The table below lists the mean nearest-neighbour distance and net spin moment per atom I have calculated so far for 8 crystals that contain zirconium, using PBE in VASP.

```
crystal     structure  mean nearest-neighbour distance (Å)  net moment per atom (μB)
SrZrNi10       P6/mmm                                2.483                     0.244
ZrHf2VO8         Pmm2                                2.029                     0.083
ZrRuSnPbO6        R3m                                2.096                     0.200
BaZrRuPbO6       P4mm                                2.174                     0.215
ZrTi2NbO8        C222                                1.995                     0.053
Zr2Co3Ni         R-3m                                2.581                     0.185
ZrCo        CsCl type                                2.766                     0.463
SrZrFe2O6         R32                                2.019                     0.000
```

- As far as I can see, the net spin moment per atom tends to follow the mean nearest-neighbour distance: where the mean nearest-neighbour distance is larger, the net spin moment per atom is usually larger too.
- I note an exception in Zr2Co3Ni compared with BaZrRuPbO6: its mean nearest-neighbour distance is larger (2.581 Å versus 2.174 Å), while its net spin moment per atom is smaller (0.185 μB versus 0.215 μB).
- Of the crystals in the table, ZrCo has the largest mean nearest-neighbour distance (2.766 Å) and ZrTi2NbO8 the smallest mean nearest-neighbour distance (1.995 Å).